# Overview of the refractive index at 589 nm, extinction coefficient at 193 nm and onset of strong absorption of crystals that contain oxygen

The following table contains calculated refractive index at 589 nm, extinction coefficient at 193 nm and onset of strong absorption for 11 crystals that contain oxygen. The calculations were done with r2SCAN (shifted to the HSE06 gap) in VASP. The column with the mean atomic mass is determined by the formula of each crystal rather than by the calculations.

```
crystal	structure	mean atomic mass (u)	refractive index at 589 nm	extinction coefficient at 193 nm	onset of absorption above 10 per μm (eV)
BaHfN2O8	P-3m1	39.32	1.8	0.2	6.320
TaNbAl2O8	P2	37.98	2.1	0.9	5.308
Ta2PbBi2O9	I4/mmm	80.79	2.4	1.8	4.738
MgZnGa2In2O8	Pm	41.91	1.9	0.4	4.700
TiNiO3	R-3	30.91	2.3	1.1	4.326
Sc2AlAg3O6	C2/m	44.71	2.3	1.3	4.132
ScAl2Ag3O6	C2/m	43.21	2.3	1.5	4.131
Bi2TeO6	Cmce	71.28	2.3	1.2	4.067
Li2TaBiO6	R3	49.98	2.3	0.5	3.572
TaInSn2O6	Fm-3m	62.92	2.6	2.5	3.399
TaAlSn2O6	Fm-3m	54.13	2.7	2.9	3.323
```

Crystals with a higher extinction coefficient at 193 nm tend to have a higher refractive index at 589 nm as well, although the trend is not without exceptions. For TaNbAl2O8 and Li2TaBiO6, the trend is reversed: TaNbAl2O8 has the higher extinction coefficient at 193 nm of the two (0.9 and 0.5), but the refractive index at 589 nm of TaNbAl2O8 (2.1) is lower than that of Li2TaBiO6 (2.3).